For 14 films with (001) faces, the work function and density of states near the Fermi level were calculated with PBEsol, using Quantum ESPRESSO. The results are given in the following table.

| crystal | crystal structure | film | work function (eV) | DOS within 0.2 eV of the Fermi level (states/eV per atom) |
|---|---|---|---|---|
| CoRu3(001) | C2/m | 4.6 Å | 5.0 | 1.52 |
| Rh3Te4(001) | C2/m | 17.8 Å | 4.8 | 0.69 |
| Fe2CoPd(001) | Cmcm | 4.0 Å | 4.8 | 0.93 |
| Ti3CN2(001) | I4/mmm | 12.7 Å | 3.0 | 0.35 |
| Ta(001) | bcc | 9.8 Å | 3.9 | 0.83 |
| Hf2NbN3(001) | Immm | 19.0 Å | 3.7 | 0.42 |
| CoNi2CuRu(001) | – | 12 Å, Ru at the surface | 5.1 | 1.25 |
| VC(001) | rock salt | 18.5 Å | 4.3 | 0.54 |
| BaPtSi(001) | – | 10 Å, Pt at the surface | 3.1 | 0.53 |
| Ni(001) | fcc | 13.9 Å | 5.0 | 1.68 |
| AlB2As3(001) | – | 8 Å, B at the surface | 5.4 | 0.55 |
| Ta2NbC3(001) | Cmcm | 4.4 Å | 3.4 | 0.36 |
| Ti2Co(001) | – | 10 Å, Ti at the surface | 4.3 | 1.39 |
| Ni2Pd(001) | C2/c | 6.3 Å | 5.2 | 1.84 |

A tendency was apparent for the density of states near the Fermi level to be higher in crystals whose work function was larger. A comparison of AlB2As3(001) and Ti2Co(001) gave a contrary result: AlB2As3(001) had a larger work function (5.4 eV, against 4.3 eV for Ti2Co(001)), but its density of states near the Fermi level was lower (0.55 states/eV per atom, against 1.39 states/eV per atom). The highest density of states near the Fermi level in the table was found for Ni2Pd(001) (1.84 states/eV per atom), the lowest for Ti3CN2(001) (0.35 states/eV per atom).